This table collects calculated values of volume per atom and density for 8 crystals of four elements. The calculations used PBEsol as implemented in VASP. No calculation enters the mean atomic mass. It is derived from the formula of each crystal.

| crystal | structure | mean atomic mass (u) | volume per atom (Å³) | density (g/cm³) |
|---|---|---|---|---|
| HfTiBC | Pc | 62.29 | 10.9 | 9.48 |
| Ba2MnWO6 | Fm-3m | 60.94 | 13.6 | 7.41 |
| SrCaPb2O6 | P4/mmm | 63.81 | 15.0 | 7.08 |
| SrMnCoAs2 | I-4m2 | 70.27 | 17.9 | 6.52 |
| LaMnPS | P4/nmm | 64.22 | 17.9 | 5.94 |
| GaCuTeS | Pmm2 | 73.23 | 22.3 | 5.45 |
| Ga4SbAs2P | Pc | 72.68 | 23.3 | 5.18 |
| Na4TlBrF4 | R-3m | 45.22 | 16.5 | 4.56 |

The volume per atom is largest for Ga4SbAs2P (23.3 Å³). It is smallest for HfTiBC (10.9 Å³). The mean atomic mass and the volume per atom mostly rise together in this table. One exception is HfTiBC. Its mean atomic mass of 62.29 u exceeds the 45.22 u of Na4TlBrF4, but its volume per atom (10.9 Å³) is smaller than that of Na4TlBrF4 (16.5 Å³).